Calculated formation energy, mean nearest-neighbour distance and density: crystals that contain arsenic

Here you find 9 crystals that contain arsenic. For each of them, the formation energy, mean nearest-neighbour distance and density were calculated with PBEsol in the unnamed code, and the table shows the results.

```
crystal             formation energy (eV/atom)  mean nearest-neighbour distance (Å)  density (g/cm³)
Ga6In6Sb9AsP2 (P1)                     -0.1126                               2.5645             5.51
AlTlAsP (Pmm2)                         -0.1349                               2.4650             5.66
In4As3P (Pm)                           -0.1842                               2.5927             5.40
Al4Ga2Sb3As3 (Pm)                      -0.2167                               2.5187             4.49
AlGaIn4As6 (P3m1)                      -0.2236                               2.5515             5.28
AlIn3As3P (Pm)                         -0.2437                               2.5064             5.01
Ga5As3P2 (R3m)                         -0.3434                               2.3957             4.88
AlGa2AsN2 (C222_1)                     -0.4204                               2.0332             5.23
Al5AsP4 (I-4)                          -0.5492                               2.3768             2.65
```

Of all crystals in the table, AlTlAsP has the highest density (5.66 g/cm³), and Al5AsP4 has the lowest density (2.65 g/cm³). As a tendency, a crystal with a higher formation energy also has a higher density. One exception is Al4Ga2Sb3As3, whose formation energy of -0.2167 eV/atom is higher than the -0.4204 eV/atom of AlGa2AsN2, whilst its density, 4.49 g/cm³, is lower than 5.23 g/cm³.